This table covers 15 crystals that contain nitrogen. It shows density of states near the Fermi level, basal-plane product of resistivity and mean free path and elastic constant C44. Each value is a PBEsol result from the unnamed code.

| crystal | structure | DOS within 0.2 eV of the Fermi level (states/eV per atom) | basal-plane product of resistivity and mean free path (×10⁻¹⁶ Ω m²) | C44 (GPa) |
|---|---|---|---|---|
| Hf3C2N | P-3m1 | 0.16 | 13.16 | 209 |
| TiTaVN3 | P-6 | 0.26 | 27.59 | 154 |
| Nb2WCN2 | P-6m2 | 0.27 | 17.32 | 214 |
| TaMo2CN2 | P-6m2 | 0.30 | 13.04 | 222 |
| ZrTaCN | P4/mmm | 0.32 | 7.86 | 164 |
| ZrHfN2 | R3m | 0.34 | 12.52 | 78 |
| HfTi2CN2 | I4/mmm | 0.37 | 8.61 | 178 |
| Ta2MoN3 | P-6 | 0.42 | 11.62 | 156 |
| Ti2VC2N | I4mm | 0.42 | 8.38 | 192 |
| HfTaN | P4/nmm | 0.46 | 8.90 | 56 |
| Ta2VCN2 | P3m1 | 0.49 | 8.90 | 189 |
| TaAlN2 | P3m1 | 0.50 | 14.72 | 46 |
| InCu2N | R-3m | 0.50 | 6.91 | 30 |
| Zr2VN3 | I4/mmm | 0.54 | 6.06 | 104 |
| Zr2Ta2CN | P3m1 | 0.61 | 15.56 | 42 |

As a rule, a higher density of states near the Fermi level goes with a lower elastic constant C44. Some crystals may not follow it. Take Ti2VC2N and TiTaVN3. Ti2VC2N has the higher density of states near the Fermi level, 0.42 states/eV per atom against 0.26 states/eV per atom. But its elastic constant C44 is higher, 192 GPa against 154 GPa. Look also at Ta2VCN2 and ZrHfN2. With 0.49 states/eV per atom, Ta2VCN2 has the higher density of states near the Fermi level of the two, while ZrHfN2 has 0.34 states/eV per atom. In elastic constant C44, though, Ta2VCN2 comes out higher, with 189 GPa against 78 GPa for ZrHfN2. Zr2Ta2CN has the highest density of states near the Fermi level in the table, at 0.61 states/eV per atom. Hf3C2N has the lowest density of states near the Fermi level, at 0.16 states/eV per atom.